## Computed distance to the site's neighbours and maximum atomic spin moment for phosphorus-doped crystals that contain oxygen

The table below lists the distance to the site's neighbours and maximum atomic spin moment of 18 phosphorus-doped crystals that contain oxygen, calculated with PBE in Quantum ESPRESSO.

```
crystal	crystal structure	defect	mean distance to neighbours (Å)	max. spin moment of an atom (μB)
TaNbO5	Pm	P-doped, cell of 28 atoms	2.56	0.441
BaSrTi2O6	P4mm	P-doped, cell of 40 atoms	2.27	0.307
ScGa2InO6	P-3m1	P-doped, cell of 30 atoms	2.54	0.305
HfO2	P2_1/c	P-doped, cell of 24 atoms	2.52	0.370
LaYTa2O8	P2	P-doped, cell of 24 atoms	2.44	0.368
HfTiSi2O8	I-4m2	P-doped, cell of 36 atoms	2.11	0.290
LiCoO2	R-3m	P-doped, cell of 28 atoms	2.23	0.182
MgZnO2	R3m	P-doped, +3% biaxial strain in the (0001) plane, cell of 28 atoms	2.40	0.302
LaTaO4	Cmc2_1	P-doped, cell of 24 atoms	2.52	0.382
CaCo4O8	R-3m	P-doped, cell of 26 atoms	2.23	0.374
Sr2HfTiO6	I4/m	P-doped, cell of 40 atoms	2.42	0.343
MgZn5O6	P3m1	P-doped, cell of 36 atoms	2.29	0.265
BaTiO3	Amm2	P-doped, cell of 30 atoms	2.40	0.371
La5YO9	R3	P-doped, cell of 30 atoms	2.74	0.415
LiO	P6_3/mmc	P-doped, cell of 32 atoms	1.69	0.126
AlGaIn2O6	P-6m2	P-doped, cell of 30 atoms	2.28	0.287
CsHSO4	P2_1/c	P-doped, cell of 28 atoms	2.09	0.294
SiO2	P4_2/mnm	P-doped, −3.6% biaxial strain in the (001) plane, cell of 24 atoms	2.08	0.292
```

In most cases, a crystal with a larger maximum atomic spin moment than another also has the larger distance to the site's neighbours of the two. The tendency does not hold for P-doped CaCo4O8 and P-doped ScGa2InO6: P-doped CaCo4O8 has the larger maximum atomic spin moment of the two, 0.374 μB against 0.305 μB, but its distance to the site's neighbours, 2.23 Å, is smaller than that of P-doped ScGa2InO6, 2.54 Å. Among these crystals, P-doped La5YO9 shows the largest distance to the site's neighbours (2.74 Å), while P-doped LiO shows the smallest (1.69 Å).